We ran LDA calculations in Quantum ESPRESSO 7.5 for 14 films that contain oxygen, and the table gives their mean nearest-neighbour distance and minimum direct gap.

| crystal | crystal structure | film | mean nearest-neighbour distance (Å) | minimum direct gap (eV) |
|---|---|---|---|---|
| Ga3InO6(100) | – | 12 Å, In at the surface | 1.86 | 2.2 |
| GaInO3(10-10) | P6_3/mmc | 5.7 Å | 1.94 | 1.5 |
| SiGeO4(100) | Pmn2_1 | 4.1 Å | 1.68 | 0.5 |
| Sc2TiSiO7(010) | Cm | 12.9 Å | 1.76 | 3.9 |
| LiNbO3(11-20) | R3c | 7.6 Å | 1.87 | 2.7 |
| Al2CO(11-20) | P-6m2 | 3.4 Å | 1.89 | 2.5 |
| Cu2O(111) | Pn-3m | 4.8 Å | 1.80 | 0.9 |
| ZrTiO4(010) | Pc | 14.8 Å | 1.90 | 2.8 |
| MgZn2O3(100) | C2/m | 13.4 Å | 2.04 | 0.6 |
| MgSiO3(10-11) | R-3 | 11.7 Å | 1.77 | 3.5 |
| Ta2O5(010) | Cmmm | 12.9 Å | 1.92 | 2.0 |
| SiSe2O6(010) | P2_1/c | 6.5 Å | 1.75 | 2.5 |
| TiSiO4(010) | Cmmm | 15.6 Å | 1.80 | 0.8 |
| LiGaO2(11-20) | R-3m | 4.3 Å | 1.87 | 2.1 |

The largest mean nearest-neighbour distance in the table belongs to MgZn2O3(100), at 2.04 Å. At the other end is SiGeO4(100), with 1.68 Å. We see no clear relation between the mean nearest-neighbour distance and the minimum direct gap here. With a mean nearest-neighbour distance of 1.76 Å for Sc2TiSiO7(010) and 1.75 Å for SiSe2O6(010), the two are close in mean nearest-neighbour distance. Their minimum direct gaps, 3.9 eV and 2.5 eV, are clearly apart.